**Values of Poisson's ratio, mean nearest-neighbour distance and Young's modulus obtained for crystals that contain tin**

This section records the Poisson's ratio, mean nearest-neighbour distance and Young's modulus calculated for 6 crystals that contain tin. All values came from PBE+D3(BJ) calculations carried out in VASP.

| crystal | Poisson's ratio | mean nearest-neighbour distance (Å) | Young's modulus (GPa) |
|---|---|---|---|
| ZrPtSn2Se8 (P2/m) | 0.293 | 2.612 | 42 |
| ZrSnSe2S2 (P2/m) | 0.273 | 2.621 | 48 |
| ZrSnCl8 (P2) | 0.267 | 2.398 | 16 |
| La3Sn (Cu3Au type) | 0.259 | 3.509 | 68 |
| SnS2 (I-42d) | 0.247 | 2.422 | 30 |
| NbSnSe2S2 (P3m1) | 0.244 | 2.584 | 62 |

A larger mean nearest-neighbour distance was usually found in the crystals whose Young's modulus was higher. Compared with ZrPtSn2Se8, NbSnSe2S2 had a higher Young's modulus, 62 GPa against 42 GPa, and yet a smaller mean nearest-neighbour distance, 2.584 Å against 2.612 Å, contrary to the tendency.